Calculations with r2SCAN in the unnamed code provide the mean nearest-neighbour distance, density and formation energy of the 12 crystals of space group I4/mmm gathered in the table below.

| crystal | mean nearest-neighbour distance (Å) | density (g/cm³) | formation energy (eV/atom) |
|---|---|---|---|
| Li3SbO4 | 2.003 | 4.7 | −1.965 |
| Ta2AlRuPb4O12 | 2.096 | 10.0 | −2.119 |
| Sc4AlN5 | 2.136 | 4.2 | −1.966 |
| Ba2Fe2H2Se2O | 2.467 | 5.5 | −1.122 |
| Gd2SbO2 | 2.510 | 7.7 | −2.889 |
| CuPdSn | 2.654 | 9.6 | −0.240 |
| VMo2 | 2.671 | 9.1 | −0.134 |
| TiAl3 | 2.742 | 3.4 | −0.449 |
| NbGe2 | 2.770 | 8.1 | −0.246 |
| Ta8Cr | 2.776 | 16.0 | 0.062 |
| Zr2Cu | 2.853 | 7.0 | −0.137 |
| LiAu2Sb2 | 2.927 | 8.6 | −0.080 |

The formation energy broadly follows the mean nearest-neighbour distance, so that crystals whose mean nearest-neighbour distance is larger tend to have a formation energy that is higher too. Compare Gd2SbO2 and Li3SbO4. Although the mean nearest-neighbour distance of Gd2SbO2 is larger (2.510 Å against 2.003 Å), its formation energy (−2.889 eV/atom) is lower than the −1.965 eV/atom of Li3SbO4.